Point defects in crystals that contain oxygen: maximum gap near the Fermi level and substitution energy

The following table holds calculated maximum gap near the Fermi level and substitution energy for 11 point defects in crystals that contain oxygen. We run all calculations with PBEsol in the unnamed plane-wave code.

```
crystal      crystal structure                      defect  max. gap near the Fermi level (eV)  substitution energy (eV)
Nb2O5                     C2/c   V-doped, cell of 28 atoms                                 2.2                      1.60
TaNbAl2N4O2                 P1  Si-doped, cell of 30 atoms                                 0.6                      5.15
CdSnO3                    Pnma  Ge-doped, cell of 40 atoms                                 0.9                      0.37
Ca2SnO4                   Pbam  Ge-doped, cell of 56 atoms                                 2.8                      0.26
CaV2O5                    Pmmn  In-doped, cell of 32 atoms                                 1.2                      2.68
CaZnC2O6                   R-3  Al-doped, cell of 40 atoms                                 3.8                      0.09
Si3GeO8                     C2   B-doped, cell of 48 atoms                                 4.4                      4.07
LaGaO3                    Imma  Ti-doped, cell of 30 atoms                                 2.9                      3.56
ZrO2                  P4_2/nmc  Ca-doped, cell of 48 atoms                                 4.0                      6.47
TaBiO4                     P-1  Sb-doped, cell of 24 atoms                                 2.8                      0.33
Sr3Ti2O7                I4/mmm  Zr-doped, cell of 48 atoms                                 1.9                      0.01
```

For substitution energy, the values run between 0.01 eV for Zr-doped Sr3Ti2O7 and 6.47 eV for Ca-doped ZrO2. The substitution energy does not follow the maximum gap near the Fermi level in any clear way here. Each defect is neutral, and its energy counts atoms exchanged with the pure elements.